The table lists the minimum direct gaps of 8 crystals that contain oxygen, calculated with PBE in FLEUR MaX-R8.1. Before these calculations, all structures had been relaxed with PBEsol. The column for mean atomic mass follows directly from each formula and involves no calculation of the crystal.

```
crystal	mean atomic mass (u)	minimum direct gap (eV)
LiAg7O4 (C2/m)	68.84	0.54
SrTaSbO6 (F-43m)	54.04	3.06
HfTiO4 (P4/nbm)	48.39	3.06
SrHfAl2O6 (P4/mmm)	41.61	2.84
GaCuO2 (P6_3/mmc)	41.32	1.70
Sc2TaNbO8 (P2)	40.98	3.75
ZrGeO4 (I-4m2)	37.98	3.44
ZnSiO3 (R32)	28.29	3.68
```

As a rule, the mean atomic mass is lower for the crystals whose minimum direct gap is larger. SrTaSbO6 departs from the tendency relative to GaCuO2: a larger minimum direct gap (3.06 eV against 1.70 eV) with a higher mean atomic mass (54.04 u against 41.32 u).

Some of these crystals exist only on paper, and calculations of this kind do not show which ones can be made.